Effective hole mass and effective electron mass for crystals that contain lutetium

For 9 crystals that contain lutetium I ran SCAN calculations in VASP. The table shows the resulting effective hole mass and effective electron mass. I didn't compute the mean atomic mass. It is simply worked out from the formula.

| crystal | structure | mean atomic mass (u) | hole mass (mₑ) | electron mass (mₑ) |
|---|---|---|---|---|
| LuScAl2S6 | P2_1/c | 46.6 | 0.7 | 1.317 |
| LuScAl2Se6 | P2_1/c | 74.8 | 0.4 | 1.271 |
| LuAlO3 | R-3c | 50.0 | 1.0 | 0.353 |
| LuScAl2O6 | P2_1/c | 37.0 | 1.3 | 0.517 |
| LuScO3 | R-3c | 53.6 | 0.8 | 0.680 |
| LuYO3 | P3m1 | 62.4 | 0.9 | 0.800 |
| KLuZr2O6 | Pmm2 | 49.3 | 2.6 | 0.501 |
| LuYAl2O6 | P-3m1 | 41.4 | 1.3 | 0.395 |
| LuYAl2O6 | R32 | 41.4 | 0.9 | 1.105 |

Crystals with a larger effective electron mass mostly have a smaller effective hole mass, though not in every case. I'd point to KLuZr2O6 and LuAlO3 as one exception. The effective electron mass is 0.501 mₑ for KLuZr2O6 and 0.353 mₑ for LuAlO3, while the effective hole mass is 2.6 mₑ for KLuZr2O6 and 1.0 mₑ for LuAlO3, so the effective hole mass of KLuZr2O6 is larger despite its larger effective electron mass. Going down the group (LuScAl2O6 0.517 mₑ, LuScAl2S6 1.317 mₑ, LuScAl2Se6 1.271 mₑ), the effective electron mass doesn't change in one direction all the way. LuScAl2S6 has the largest effective electron mass in the table at 1.317 mₑ, and LuAlO3 has the smallest effective electron mass at 0.353 mₑ.